## Calculation results for crystals of space group P6_3/mmc, density, volume per atom and minimum direct gap

This table holds calculated density, volume per atom and minimum direct gap for 11 crystals of space group P6_3/mmc. The method was vdW-DF-cx, run in SIESTA 5.4.2. Unlike the other columns, the mean atomic mass is fixed by the formula. It was not calculated.

```
crystal  density (g/cm³)  volume per atom (Å³)  mean atomic mass (u)  minimum direct gap (eV)
GaAgO2             7.107                 12.24                    52                     1.66
ScN                3.683                 13.29                    29                     1.10
MgF2               2.506                 13.76                    21                     5.63
NaNbSe2            5.556                 20.46                    68                     1.26
MoSe2              6.832                 20.57                    85                     1.43
Si                 2.264                 20.60                    28                     0.98
WTe2               9.566                 25.40                   146                     1.03
MoTe2              7.623                 25.50                   117                     1.01
InTe               5.653                 35.60                   121                     0.29
MgI2               3.700                 41.61                    93                     1.50
K3Sb               2.347                 42.28                    60                     0.52
```

The mean atomic mass tends to follow the density. It is mostly higher where the density is higher. GaAgO2 and MgI2 break the tendency. With 7.107 g/cm³, the density of GaAgO2 is higher than the 3.700 g/cm³ of MgI2. Its mean atomic mass, 52 u, is lower than the 93 u of MgI2.

MgI2 is less dense than GaAgO2 despite its heavier atoms. The explanation lies in the room they take. Each atom of MgI2 occupies 41.61 Å³. Each atom of GaAgO2 occupies 12.24 Å³. Since density is mass per atom over volume per atom, this settles it. Compare NaNbSe2 and InTe. Their density is close, at 5.556 g/cm³ and 5.653 g/cm³. Their mean atomic mass is far apart, at 68 u and 121 u.